# Calculated density and volume per atom for crystals of space group Pm-3m

For 8 crystals of space group Pm-3m, density and volume per atom were calculated with PET-OMat-S, using UPET. The table gives the results. Mean atomic mass is a property of the formula, not a result of these runs.

| crystal | mean atomic mass (u) | density (g/cm³) | volume per atom (Å³) |
|---|---|---|---|
| Ti3GaN4 | 34 | 5.734 | 9.750 |
| Mg3CdS4 | 39 | 3.472 | 18.748 |
| Mg3TeC | 43 | 3.888 | 18.154 |
| Mn3CuC | 48 | 6.995 | 11.413 |
| Sr4SeS3 | 66 | 3.794 | 28.760 |
| In | 115 | 6.287 | 30.325 |
| Sm3InN | 116 | 7.913 | 24.337 |
| Lu4Se3S | 121 | 9.296 | 21.634 |

In has the largest volume per atom in the table, 30.325 Å³. Ti3GaN4 has the smallest, 9.750 Å³. As a rule, where the volume per atom is larger, the mean atomic mass is higher too. Against the trend, Mg3CdS4 has a larger volume per atom than Mn3CuC, 18.748 Å³ against 11.413 Å³, and a mean atomic mass that is lower, 39 u against 48 u.